### Table of Fermi velocity and maximum zone-centre phonon frequency without LO shift for crystals of four elements

This table holds Fermi velocity and maximum zone-centre phonon frequency without LO shift for 6 crystals of four elements, each obtained from AM05 calculations run in VASP 6.6.1.

| crystal | mean Fermi velocity (×10⁵ m/s) | max. phonon at Γ, no LO shift (cm⁻¹) |
|---|---|---|
| TiAlWMo | 2.5 | 341.55 |
| TiAlRuW | 2.9 | 335.59 |
| TiAlNiCu | 3.1 | 316.30 |
| TiAlCuIr | 2.7 | 309.34 |
| TiAlCuRh | 2.8 | 303.50 |
| TiAlCuPt | 2.6 | 290.87 |

The maximum zone-centre phonon frequency without LO shift and the Fermi velocity do not follow each other in any clear way here. The maximum zone-centre phonon frequency without LO shift is highest for TiAlWMo at 341.55 cm⁻¹ and lowest for TiAlCuPt at 290.87 cm⁻¹.